**A table of elastic constant C13 and bulk modulus for crystals of three elements**

What the table holds is the elastic constant C13 and bulk modulus of 8 crystals of three elements, and every value comes from a SevenNet-0 calculation run in SevenNet 0.13.0.

```
crystal,structure,C13 (GPa),bulk modulus (GPa)
Mg5Cd3S8,P-4,46,54
MgCdS2,P-4m2,47,54
BaCaF4,R-3m,45,62
MgZnS2,P4/mmm,60,75
Zn2SeS,R-3m,53,82
ScFeO3,R3c,114,167
WSiC2,P3m1,198,230
Al2WMo5,P-4m2,166,247
```

If we take just the 4 crystals that contain sulfur, their bulk modulus averages 66 GPa, against 176 GPa for the other crystals. There's a trend here: go to a higher bulk modulus and the elastic constant C13 tends to be higher too. Not every pair fits. With 62 GPa, BaCaF4 has a higher bulk modulus than MgCdS2 (54 GPa), and still its elastic constant C13 of 45 GPa is lower than that of MgCdS2, 47 GPa.